What follows is a table of density and mean nearest-neighbour distance for 8 elemental crystals, computed with PBE+D3 in CP2K 2026.2.

| crystal | density (g/cm³) | mean nearest-neighbour distance (Å) |
|---|---|---|
| La (bcc) | 6.3 | 3.630 |
| Sn (I4/mmm) | 7.1 | 3.349 |
| In (I4/mmm) | 7.1 | 3.330 |
| Sb (bcc) | 7.5 | 3.278 |
| Hg (P6/mmm) | 11.7 | 3.190 |
| Al (fcc) | 2.8 | 2.831 |
| Cu (fcc) | 9.2 | 2.531 |
| Se (P3_221) | 5.1 | 2.452 |

Hg has the highest density in the table, at 11.7 g/cm³. The lowest density belongs to Al, at 2.8 g/cm³. If you sort the crystals by mean nearest-neighbour distance, the density jumps around without any clear trend.